# Computed bulk modulus and heat capacity at 300 K, crystals of space group Cmcm

For 10 crystals of space group Cmcm I calculated the bulk modulus and heat capacity at 300 K with PBEsol, using VASP. The results are in the table.

| crystal | bulk modulus (GPa) | isobaric heat capacity at 300 K (J/(K·mol of atoms)) |
|---|---|---|
| InCl | 22 | 26.4 |
| BaSn | 32 | 25.3 |
| SrSn | 36 | 25.3 |
| CaSn | 42 | 25.0 |
| Mg2Cd | 46 | 24.9 |
| Si | 82 | 20.1 |
| ScSi | 108 | 22.4 |
| ZrSi2 | 135 | 22.2 |
| NbSi | 198 | 22.1 |
| NiB | 283 | 18.9 |

- On the whole, the heat capacity at 300 K is lower where the bulk modulus is higher.
- An exception is ZrSi2: its bulk modulus is higher than that of Si (135 GPa against 82 GPa), yet its heat capacity at 300 K is higher (22.2 J/(K·mol of atoms) against 20.1 J/(K·mol of atoms)).
- The bulk modulus drops steadily down the group: CaSn 42 GPa, SrSn 36 GPa, BaSn 32 GPa.